### Density and lattice parameter a for a set of crystals of the CsCl type

Calculations with LDA in CP2K 2026.2 gave the density and lattice parameter a of 8 crystals of the CsCl type, which are listed here.

| crystal | density (g/cm³) | a (Å) |
|---|---|---|
| AlNi | 6.3 | 2.823 |
| MgZn | 4.4 | 3.243 |
| AlCd | 6.0 | 3.384 |
| ScCd | 6.4 | 3.444 |
| MgSc | 2.6 | 3.536 |
| NaBr | 3.6 | 3.607 |
| LaZn | 6.8 | 3.673 |
| YMg | 3.6 | 3.730 |

The density ranges from 2.6 g/cm³ for MgSc to 6.8 g/cm³ for LaZn. Within this set, the lattice parameter a does not follow the density in any clear way.

Although AlNi and ScCd differ little in density, with 6.3 g/cm³ and 6.4 g/cm³, the lattice parameter a is 2.823 Å for AlNi and 3.444 Å for ScCd. The 3 crystals that contain magnesium have a mean density of 3.5 g/cm³, the others one of 5.8 g/cm³.